# Results for crystals of three elements: Young's modulus, mean nearest-neighbour distance and formation energy

Listed below are 7 crystals of three elements together with their Young's modulus, mean nearest-neighbour distance and formation energy, as obtained from calculations with PBE in GPAW.

```json
[
  {"crystal": "Cs5RbBr6 (P2/m)", "Young's modulus (GPa)": 17, "mean nearest-neighbour distance (Å)": 3.75, "formation energy (eV/atom)": -1.837},
  {"crystal": "AlGa3Sb4 (P-43m)", "Young's modulus (GPa)": 72, "mean nearest-neighbour distance (Å)": 2.69, "formation energy (eV/atom)": -0.171},
  {"crystal": "MnWAs (P4/nmm)", "Young's modulus (GPa)": 106, "mean nearest-neighbour distance (Å)": 2.48, "formation energy (eV/atom)": 0.160},
  {"crystal": "Cs5RbCl6 (P2/m)", "Young's modulus (GPa)": 20, "mean nearest-neighbour distance (Å)": 3.57, "formation energy (eV/atom)": -1.961},
  {"crystal": "NbVC2 (P4/mmm)", "Young's modulus (GPa)": 500, "mean nearest-neighbour distance (Å)": 2.16, "formation energy (eV/atom)": -0.487},
  {"crystal": "AlInS3 (P6_3/mmc)", "Young's modulus (GPa)": 84, "mean nearest-neighbour distance (Å)": 2.44, "formation energy (eV/atom)": -0.732},
  {"crystal": "MoSiGe (Cmcm)", "Young's modulus (GPa)": 362, "mean nearest-neighbour distance (Å)": 2.64, "formation energy (eV/atom)": -0.296}
]
```

Of all crystals listed, Cs5RbBr6 shows the largest mean nearest-neighbour distance (3.75 Å). At the other end of the range stands NbVC2, with 2.16 Å. In general, the Young's modulus is lower where the mean nearest-neighbour distance is larger. The trend does not hold for all pairs. The mean nearest-neighbour distance of MoSiGe is larger than that of AlInS3 (2.64 Å against 2.44 Å), but its Young's modulus is higher (362 GPa against 84 GPa).